For 9 crystals that contain zinc, the table reports the formation energy and density. These are calculated values: VASP was used with PBEsol throughout. Unlike the other columns, the mean atomic mass was not calculated but taken from the formula of each crystal.

| crystal | mean atomic mass (u) | formation energy (eV/atom) | density (g/cm³) |
|---|---|---|---|
| Mg2ZnSi2GeP6 (Cm) | 36 | -0.1689 | 2.86 |
| Mg5Zn2O7 (C2/m) | 26 | -2.4189 | 4.57 |
| Na2ZnHgH6 (Fm-3m) | 32 | 0.0355 | 4.83 |
| Zn5CdP4 (P-42m) | 56 | 0.0579 | 5.01 |
| La2ZnPbO6 (P4/mmm) | 65 | -2.0944 | 7.87 |
| Mn3Zn2Au (Cmmm) | 82 | 0.0900 | 9.87 |
| ZnPtGe2 (Pnnm) | 101 | -0.2097 | 9.92 |
| La2ZnAu4Ge (R-3m) | 150 | -0.5621 | 11.70 |
| Zn2PdPt (Pmmm) | 108 | -0.5699 | 12.95 |

The mean atomic mass and the density tend to go together in this table: a higher mean atomic mass usually comes with a higher density. Compare Mg2ZnSi2GeP6 with Mg5Zn2O7. Although Mg2ZnSi2GeP6 has the higher mean atomic mass (36 u, against 26 u for Mg5Zn2O7), its density of 2.86 g/cm³ is lower than the 4.57 g/cm³ of Mg5Zn2O7. Although the atoms of Mg2ZnSi2GeP6 are heavier, Mg2ZnSi2GeP6 has the lower density. This is because each atom occupies more space: 20.8 Å³, compared with 9.5 Å³ in Mg5Zn2O7.